**Volume per atom, band gap and birefringence for a set of crystals that contain magnesium**

This table gives the volume per atom, band gap and birefringence of 6 crystals that contain magnesium. The figures were calculated, using LDA+U within the unnamed code.

| crystal | structure | volume per atom (Å³) | band gap (eV) | birefringence, extraordinary less ordinary index |
|---|---|---|---|---|
| La2MgSiO6 | R-3 | 10.6 | 3.9 | -0.02 |
| MgTiO3 | cubic perovskite | 10.8 | 1.6 | 0.00 |
| SrMgTi2O6 | Fm-3m | 11.2 | 2.0 | 0.00 |
| La2MgGeO6 | R-3 | 11.3 | 4.4 | -0.04 |
| La2MgTiO6 | R-3 | 11.7 | 3.6 | -0.07 |
| La2MgHfO6 | R-3 | 12.5 | 4.3 | -0.11 |

The birefringence and the volume per atom tend to move in opposite directions: a higher birefringence mostly goes with a smaller volume per atom. The trend does not hold for SrMgTi2O6 and La2MgSiO6. Although the birefringence of SrMgTi2O6 is higher (0.00 against -0.02), its volume per atom of 11.2 Å³ is larger than the 10.6 Å³ of La2MgSiO6. A word of caution: calculations like these cannot establish that every crystal listed can be made, and some exist only on paper.